Below you will find 9 crystals that contain sulfur. Their formation energy, density and mean nearest-neighbour distance were calculated with PBE+D3, and CP2K was the program used. The column with the mean atomic mass is worked out from the formula and is not an output of the calculations.

```
crystal,formation energy (eV/atom),mean atomic mass (u),density (g/cm³),mean nearest-neighbour distance (Å)
GePbCS (P3m1),0.46,81,6.5,2.3112
Sb6Te4Se3S2 (Cm),-0.19,103,5.8,2.8934
HgPbS2 (R3m),-0.31,118,8.2,2.7879
Bi4TeSe2S3 (Cm),-0.35,122,7.1,2.8666
In6Te4Se3S2 (Cm),-0.46,100,5.5,2.6653
CdBi2S4 (I-42d),-0.49,94,5.9,2.6419
Cd3SeS2 (C2),-0.61,80,5.7,2.5615
Zn2Cd2SeS3 (Pm),-0.75,66,4.7,2.4201
Zn5CdS6 (P3m1),-0.88,53,4.3,2.3470
```

Next, compare formation energy and density. In this table, a higher formation energy usually goes along with a higher density. Not every pair follows it. Compare GePbCS and HgPbS2: the formation energy of GePbCS is 0.46 eV/atom, that of HgPbS2 is -0.31 eV/atom, but for the density we find 6.5 g/cm³ for GePbCS and 8.2 g/cm³ for HgPbS2, so the density of GePbCS is lower.

The highest formation energy belongs to GePbCS, at 0.46 eV/atom. At the other end sits Zn5CdS6, whose formation energy of -0.88 eV/atom is the lowest in the table. On average, the formation energy is -0.68 eV/atom for the 4 crystals that contain cadmium and -0.17 eV/atom for the remaining ones.